Crystals that contain oxygen, calculated minimum direct gaps

The table lists the minimum direct gaps of 12 crystals that contain oxygen, calculated with LDA in GPAW 26.7.0. All calculations use structures relaxed earlier with PBE. The mean atomic mass is not a calculated result. It follows from the formula.

| crystal | structure | mean atomic mass (u) | minimum direct gap (eV) |
|---|---|---|---|
| ZrTiO4 | P-4m2 | 33.85 | 2.4 |
| TaNO | P2_1/c | 70.32 | 2.1 |
| LuNbO4 | Cmmm | 55.31 | 2.2 |
| ZnO | P4_2/mnm | 40.69 | 0.7 |
| Li2NbPO6 | R3 | 23.38 | 3.2 |
| TiO2 | P4_2/nmc | 26.62 | 2.5 |
| ZrHfO4 | P2_1/m | 55.62 | 4.2 |
| Zr3HfO8 | Pmm2 | 48.35 | 4.1 |
| LiTaO3 | Pnma | 47.18 | 2.3 |
| SrLiLaHf3O9 | P3m1 | 60.86 | 3.5 |
| Mg3Zn5O8 | Imm2 | 32.99 | 1.6 |
| Si2SnO6 | C222 | 30.10 | 3.0 |

Here mean atomic mass and minimum direct gap vary without a clear connection. For the 3 crystals that contain hafnium, the mean minimum direct gap is 3.9 eV, against 2.2 eV for the others. Compare LuNbO4 and ZrHfO4: mean atomic mass 55.31 u and 55.62 u, minimum direct gap 2.2 eV and 4.2 eV. Similar in one, clearly apart in the other.